This exercise uses 13 crystals that contain thallium. Their band gaps come from calculations with LDA in FLEUR MaX-R8.1. Before these calculations, the structures had been relaxed with r2SCAN. The mean atomic mass was worked out from the formula. It is not a result of the calculations.

```json
[
  {"crystal": "TlPbI3 (Cmcm)", "mean atomic mass (u)": 158.46, "band gap (eV)": 1.95},
  {"crystal": "TlAg3Se2 (C2/m)", "mean atomic mass (u)": 114.32, "band gap (eV)": 0.29},
  {"crystal": "YTlSe2 (I4/mcm)", "mean atomic mass (u)": 112.81, "band gap (eV)": 1.30},
  {"crystal": "Tl2HgTe4 (I-4)", "mean atomic mass (u)": 159.96, "band gap (eV)": 0.00},
  {"crystal": "AlGaTlP3 (P3m1)", "mean atomic mass (u)": 65.67, "band gap (eV)": 0.36},
  {"crystal": "TlAgO2 (R-3m)", "mean atomic mass (u)": 86.06, "band gap (eV)": 0.00},
  {"crystal": "TlCoF3 (P4/mmm)", "mean atomic mass (u)": 64.06, "band gap (eV)": 0.00},
  {"crystal": "ScTlS2 (P6_3/mmc)", "mean atomic mass (u)": 78.36, "band gap (eV)": 0.80},
  {"crystal": "Y3TlP4 (Pm-3m)", "mean atomic mass (u)": 74.37, "band gap (eV)": 0.00},
  {"crystal": "InTlSe2 (I4/mcm)", "mean atomic mass (u)": 119.29, "band gap (eV)": 0.53},
  {"crystal": "TlAuPd2 (P4_2/mmc)", "mean atomic mass (u)": 153.55, "band gap (eV)": 0.00},
  {"crystal": "La3ZnTl2 (P-3m1)", "mean atomic mass (u)": 148.48, "band gap (eV)": 0.00},
  {"crystal": "InTlTe2 (I4/mcm)", "mean atomic mass (u)": 143.60, "band gap (eV)": 0.49}
]
```

A similar mean atomic mass does not mean a similar band gap. TlAg3Se2 and YTlSe2 show this. Their mean atomic mass values are 114.32 u and 112.81 u. Their band gap values are 0.29 eV and 1.30 eV. The mean atomic mass and the band gap show no clear relation in this table.